Density of states near the Fermi level and outward shift of the neighbours for point defects in crystals that contain silver

We calculated the density of states near the Fermi level and outward shift of the neighbours for 6 point defects in crystals that contain silver with LDA in the unnamed code, and the results are listed below.

```
crystal	crystal structure	defect	DOS within 0.4 eV of the Fermi level (states/eV per atom)	mean outward shift of neighbours (Å)
Ti2InAg	P4mm	In-on-Ti antisite (next to 2 Ag, 4 In and 8 Ti), cell of 32 atoms	0.9	0.038
LiAg2	P2/m	Li vacancy, cell of 23 atoms	0.3	-0.026
TiAg	P4/nmm	Ag vacancy, cell of 31 atoms	0.6	-0.032
Cu2AgSn	P2_1/m	Ag vacancy, cell of 31 atoms	0.3	-0.054
GaAgO2	P3m1	Ga-on-Ag antisite, cell of 36 atoms	0.1	-0.308
Cu3Ag3Sn2	Pmm2	Ag vacancy (site 2 of 2), −0.75% biaxial strain in the (100) plane, cell of 31 atoms	0.3	-0.067
```

Crystals with a higher density of states near the Fermi level mostly have a larger outward shift of the neighbours as well. The Ag vacancy in TiAg and the Li vacancy in LiAg2 go against this. With 0.6 states/eV per atom, the Ag vacancy in TiAg has the higher density of states near the Fermi level (for the Li vacancy in LiAg2 it is 0.3 states/eV per atom), but the outward shift of the neighbours of the Ag vacancy in TiAg, -0.032 Å, is smaller than that of the Li vacancy in LiAg2, -0.026 Å.